For 7 crystals of four elements, the net spin moment per atom and density of states at the Fermi level were calculated with PBE+D3(BJ) using VASP, and the results are given below.

| crystal | net moment per atom (μB) | DOS at the Fermi level (states/eV per atom) |
|---|---|---|
| MgTiP2S6 (C2) | 0.169 | 0.390 |
| ReMoSe2S2 (P-6m2) | 0.074 | 0.402 |
| VWTe2S2 (P3m1) | 0.123 | 0.276 |
| MgTiP2Te6 (C2) | 0.062 | 0.557 |
| NbMoTeSe3 (P3m1) | 0.038 | 0.889 |
| MgTiP2Se6 (C2) | 0.105 | 0.572 |
| TaMoTeSe3 (P3m1) | 0.043 | 0.849 |

The highest density of states at the Fermi level belongs to NbMoTeSe3, at 0.889 states/eV per atom, while VWTe2S2 has the lowest, at 0.276 states/eV per atom. Crystals with a larger net spin moment per atom mostly have a lower density of states at the Fermi level. An exception is MgTiP2S6, whose net spin moment per atom of 0.169 μB is larger than that of VWTe2S2 (0.123 μB), while its density of states at the Fermi level, 0.390 states/eV per atom, is higher than that of VWTe2S2, 0.276 states/eV per atom. On average, the density of states at the Fermi level is 0.356 states/eV per atom for the 3 crystals that contain sulfur and 0.717 states/eV per atom for the rest.